### Computed density of states near the Fermi level, distance to the site's neighbours and change in volume per atom for arsenic-doped crystals

Using the unnamed code, PBE calculations were carried out for 11 arsenic-doped crystals. The table holds their calculated density of states near the Fermi level, distance to the site's neighbours and change in volume per atom.

```
crystal,crystal structure,defect,DOS within 0.4 eV of the Fermi level (states/eV per atom),mean distance to neighbours (Å),change in volume (%)
NaFeO2,R-3m,"As-doped, cell of 28 atoms",0.387,2.356,6.1
GaInP2,C2/m,"As-doped, cell of 36 atoms",0.466,2.759,0.7
SiGe,Iba2,"As-doped, cell of 32 atoms",0.209,2.498,0.2
Si3Sn,C2/m,"As-doped, cell of 32 atoms",0.203,2.545,-1.3
MnNiP,P-62m,"As-doped, cell of 27 atoms",0.657,2.469,1.5
NiPdSi2,P2_1/m,"As-doped, cell of 32 atoms",0.339,2.479,1.0
PtSi,Pnma,"As-doped, cell of 32 atoms",0.281,2.716,1.1
TaWN2,Pmm2,"As-doped, cell of 24 atoms",0.380,2.419,5.3
ScZnSi,P-6m2,"As-doped, cell of 36 atoms",0.483,2.387,6.0
GaInSbP,P3m1,"As-doped, +2% biaxial strain in the (0001) plane, cell of 36 atoms",0.162,2.670,0.2
NiPdSiGe,Pmn2_1,"As-doped, cell of 32 atoms",0.338,2.614,1.0
```

Crystals with a higher density of states near the Fermi level mostly had a larger change in volume per atom as well. Against this, As-doped GaInP2 had a higher density of states near the Fermi level than As-doped PtSi (0.466 states/eV per atom and 0.281 states/eV per atom), while its change in volume per atom was smaller (0.7 % and 1.1 %). The comparison of As-doped MnNiP with As-doped NaFeO2 also went against the tendency: with the higher density of states near the Fermi level of the two (0.657 states/eV per atom against 0.387 states/eV per atom), As-doped MnNiP still had the smaller change in volume per atom (1.5 % against 6.1 %). As-doped MnNiP had the highest density of states near the Fermi level, at 0.657 states/eV per atom, and As-doped GaInSbP the lowest, at 0.162 states/eV per atom.